The table below lists the electron affinity, band gap and ionisation energy of 10 films with (110) faces that contain oxygen, all calculated with PBEsol in CP2K 2026.2.

| crystal | crystal structure | film | electron affinity (eV) | band gap (eV) | ionisation energy (eV) |
|---|---|---|---|---|---|
| SiGeO4(110) | I4_1md | 4.3 Å | 5.671 | 3.16 | 8.83 |
| NbCoO4(110) | C2/m | 7.2 Å | 5.586 | 0.24 | 5.83 |
| TiSiO4(110) | Imm2 | 14.6 Å | 5.413 | 0.84 | 6.25 |
| ZnO(110) | P4_2/mnm | 13.7 Å | 5.161 | 0.95 | 6.11 |
| TiO2(110) | – | 12 Å, O at the surface | 4.578 | 2.20 | 6.78 |
| Ta2O5(110) | Cmmm | 3.7 Å | 3.967 | 2.85 | 6.82 |
| Ba2LiReO6(110) | Fm-3m | 8.6 Å | 3.963 | 1.69 | 5.65 |
| Ba2CaMoO6(110) | Fm-3m | 11.8 Å | 3.044 | 2.09 | 5.13 |
| AlPO4(110) | C222_1 | 5.1 Å | 2.973 | 5.68 | 8.65 |
| Y2Si2O7(110) | C2/m | 10.7 Å | 2.169 | 4.29 | 6.45 |

On the whole, the ionisation energy was higher where the band gap was larger, although the tendency was not strict. Ba2CaMoO6(110) did not follow this tendency. Its band gap was larger than that of TiSiO4(110) (2.09 eV against 0.84 eV), yet its ionisation energy was lower, at 5.13 eV against 6.25 eV. Y2Si2O7(110) and Ta2O5(110) were a further exception: Y2Si2O7(110) had the larger band gap of the two (4.29 eV against 2.85 eV), yet its ionisation energy was lower than that of Ta2O5(110) (6.45 eV against 6.82 eV). In this set, the band gap was largest for AlPO4(110), with 5.68 eV, and smallest for NbCoO4(110), with 0.24 eV.